# Selected crystals of space group Pmm2 that contain selenium: calculated formation energy, maximum zone-centre phonon frequency without LO shift, minimum optical phonon frequency and lattice parameter a

Values of formation energy, maximum zone-centre phonon frequency without LO shift, minimum optical phonon frequency and lattice parameter a are given for 14 crystals of space group Pmm2 that contain selenium. They were obtained from PET-MAD-S 1.6 calculations run in UPET.

| crystal | formation energy (eV/atom) | max. phonon at Γ, no LO shift (cm⁻¹) | min. optical phonon at Γ (cm⁻¹) | a (Å) |
|---|---|---|---|---|
| Ba2HfTiSe6 | -1.7809 | 262 | -110.8 | 5.142 |
| CsLaTeSe | -1.6165 | 168 | 22.3 | 4.778 |
| CsLuTeSe | -1.4686 | 175 | 25.2 | 4.442 |
| Ba2TiSnSe6 | -1.4023 | 318 | -55.1 | 4.914 |
| Zn4SeS3 | -0.9802 | 327 | 70.2 | 3.859 |
| AlCuSeS | -0.8589 | 425 | 84.4 | 3.752 |
| Zn4TeSe2S | -0.8167 | 297 | 60.4 | 4.036 |
| Cd4SeS3 | -0.8091 | 290 | 38.4 | 4.199 |
| Zn2Cd2TeSe3 | -0.7393 | 206 | 41.9 | 4.206 |
| Zn3Cd3SeS5 | -0.6815 | 282 | -118.8 | 3.711 |
| YGaH2Se2 | -0.6098 | 1166 | -740.1 | 3.630 |
| Pb4Te2SeS | -0.5827 | 163 | -84.9 | 4.453 |
| ZnGeSeS | -0.4049 | 304 | -87.6 | 3.877 |
| Hg4SeS3 | -0.2316 | 265 | 20.8 | 4.240 |

A higher maximum zone-centre phonon frequency without LO shift mostly goes with a smaller lattice parameter a in these crystals. The trend does not hold for Ba2TiSnSe6 relative to Zn2Cd2TeSe3: maximum zone-centre phonon frequency without LO shift 318 cm⁻¹ against 206 cm⁻¹, lattice parameter a 4.914 Å against 4.206 Å. The crystal with the higher maximum zone-centre phonon frequency without LO shift thus has the larger lattice parameter a. The lattice parameter a is largest for Ba2HfTiSe6 and smallest for YGaH2Se2, at 5.142 Å and 3.630 Å respectively. For the 8 members that contain sulfur, the mean lattice parameter a is 4.016 Å. For all other members it is 4.519 Å. Replacing one element by the next heavier member of its group raises the lattice parameter a each time (Zn4SeS3 3.859 Å, Cd4SeS3 4.199 Å, Hg4SeS3 4.240 Å). In the table of phonon frequencies, negative values denote imaginary frequencies. An imaginary frequency indicates that the structure is not stable in this form.